## In-plane Young's modulus and mean nearest-neighbour distance in a set of sheets that contain tellurium

The in-plane Young's modulus and mean nearest-neighbour distance tabulated here were calculated for 7 sheets that contain tellurium. The calculations used MACE-MPA-0+D3(BJ) and were run in MACE 0.3.16.

```json
[
  {"crystal": "Bi2Te3", "in-plane Young's modulus (N/m)": 46.51, "mean nearest-neighbour distance (Å)": 3.0948},
  {"crystal": "ScSbTe3", "in-plane Young's modulus (N/m)": 57.63, "mean nearest-neighbour distance (Å)": 2.9259},
  {"crystal": "InSbTeSe2", "in-plane Young's modulus (N/m)": 39.18, "mean nearest-neighbour distance (Å)": 2.8245},
  {"crystal": "ScSbTeSe2", "in-plane Young's modulus (N/m)": 57.78, "mean nearest-neighbour distance (Å)": 2.8089},
  {"crystal": "SbAsTeSe2", "in-plane Young's modulus (N/m)": 37.80, "mean nearest-neighbour distance (Å)": 2.7781},
  {"crystal": "WTe2", "in-plane Young's modulus (N/m)": 102.42, "mean nearest-neighbour distance (Å)": 2.7266},
  {"crystal": "GaInTe2", "in-plane Young's modulus (N/m)": 45.02, "mean nearest-neighbour distance (Å)": 2.6878}
]
```

At 3.0948 Å, the mean nearest-neighbour distance of Bi2Te3 exceeds that of every other entry, and at 2.6878 Å, the mean nearest-neighbour distance of GaInTe2 is below all the rest. In this table the in-plane Young's modulus and the mean nearest-neighbour distance vary without any obvious connection to one another.